Computed surface energy relative to the bulk and H2, minimum direct gap and electron affinity of films with (001) faces

Listed here are 8 films with (001) faces, each with its surface energy relative to the bulk and H2, minimum direct gap and electron affinity as calculated in VASP at the PBEsol level.

```
crystal      crystal structure              film  surface energy against bulk and H2 (J/m²)  minimum direct gap (eV)  electron affinity (eV)
Ge3Sn(001)                C2/m  14.3 Å, H-capped                                       0.59                      0.2                     4.2
GeSn(001)                 Pmma   6.2 Å, H-capped                                       0.77                      0.6                     4.3
SiGeSn(001)               C2/m  10.6 Å, H-capped                                       0.56                      0.8                     3.9
SiSn(001)                 Pmma   6.0 Å, H-capped                                       0.82                      1.0                     4.0
SiGe(001)                 C2/c  11.1 Å, H-capped                                       0.40                      1.1                     3.7
Si(001)                diamond  10.9 Å, H-capped                                       0.49                      1.1                     3.9
SiGe7(001)                C2/m   8.0 Å, H-capped                                       0.32                      1.1                     3.4
Ge(001)                diamond   5.7 Å, H-capped                                       0.54                      1.8                     3.3
```

On the whole, the surface energy relative to the bulk and H2 follows the electron affinity: where the electron affinity is larger, the surface energy relative to the bulk and H2 tends to be higher too. One exception to this is SiGe(001), which has a larger electron affinity than Ge(001) (3.7 eV against 3.3 eV), yet its surface energy relative to the bulk and H2 of 0.40 J/m² is lower than the 0.54 J/m² of Ge(001).

The highest surface energy relative to the bulk and H2 in the table belongs to SiSn(001) (0.82 J/m²), and the lowest to SiGe7(001) (0.32 J/m²). Splitting the table helps here: the 4 crystals that contain tin reach a mean surface energy relative to the bulk and H2 of 0.69 J/m², and the remaining ones 0.44 J/m².